Calculations with PBEsol, run in the unnamed code, gave the minimum optical phonon frequency, maximum zone-centre phonon frequency without LO shift and electronic permittivity of 9 crystals that contain carbon, which are listed in the table.

| crystal | min. optical phonon at Γ (cm⁻¹) | max. phonon at Γ, no LO shift (cm⁻¹) | electronic relative permittivity |
|---|---|---|---|
| Si4SnC5 (I-4) | 225 | 815.9 | 7.8 |
| BeCN2 (I-42d) | 605 | 1084.4 | 4.8 |
| Al4CN2O (I-42m) | 299 | 815.6 | 5.1 |
| ZnCdC2O6 (R-3) | 118 | 1392.0 | 3.5 |
| Si3SnC4 (P3m1) | 114 | 894.2 | 7.8 |
| CaZnC2O6 (R-3) | 129 | 1409.3 | 3.1 |
| SiC2N4 (Pn-3m) | -32 | 2421.7 | 2.6 |
| Si4GeC5 (I-4) | 276 | 843.1 | 7.3 |
| AuCSN (R3m) | -68 | 2149.6 | 5.4 |

The maximum zone-centre phonon frequency without LO shift and the minimum optical phonon frequency mostly ran in opposite directions: crystals with a higher maximum zone-centre phonon frequency without LO shift generally showed a lower minimum optical phonon frequency. BeCN2 did not follow this tendency. Its maximum zone-centre phonon frequency without LO shift was higher than that of Si4SnC5 (1084.4 cm⁻¹ against 815.9 cm⁻¹), yet its minimum optical phonon frequency was higher, at 605 cm⁻¹ against 225 cm⁻¹. A further deviation appeared when CaZnC2O6 was compared with Si3SnC4. The minimum optical phonon frequency of CaZnC2O6 came out higher (129 cm⁻¹ against 114 cm⁻¹), although CaZnC2O6 had the higher maximum zone-centre phonon frequency without LO shift (1409.3 cm⁻¹ against 894.2 cm⁻¹). Where the table showed a negative phonon frequency, this represented an imaginary mode, and the structure in question was recorded as not stable in this form.